Table of Young's modulus, mean nearest-neighbour distance and Debye temperature for crystals of three elements

For this part of the report, 9 crystals of three elements were calculated with SevenNet-l3i5 in SevenNet, and their Young's modulus, mean nearest-neighbour distance and Debye temperature are given in the table.

```
crystal   structure  Young's modulus (GPa)  mean nearest-neighbour distance (Å)  elastic Debye temperature (K)
TiVO4        I4_1md                    240                                 1.93                            701
Ta4CN3        Pm-3m                    220                                 2.21                            351
TaIrO4         Cmmm                    217                                 2.01                            408
Hf3Mo2N5       Immm                    183                                 2.22                            356
MgSiN2         P3m1                    176                                 1.79                            706
Mg5Te4S         R3m                     35                                 2.71                            206
InAgO        P4/mmm                     33                                 2.33                            163
K3TlCl4       Pm-3m                     22                                 3.22                            178
Rb6Br5Cl       C2/m                     17                                 3.58                            137
```

Of all the crystals in the table, Rb6Br5Cl had the largest mean nearest-neighbour distance (3.58 Å), and MgSiN2 had the smallest mean nearest-neighbour distance (1.79 Å). When the crystals were compared, those with a larger mean nearest-neighbour distance mostly had a lower Debye temperature. An exception to this was Hf3Mo2N5: its mean nearest-neighbour distance (2.22 Å) was larger than that of Ta4CN3 (2.21 Å), but its Debye temperature (356 K) was higher than that of Ta4CN3 (351 K).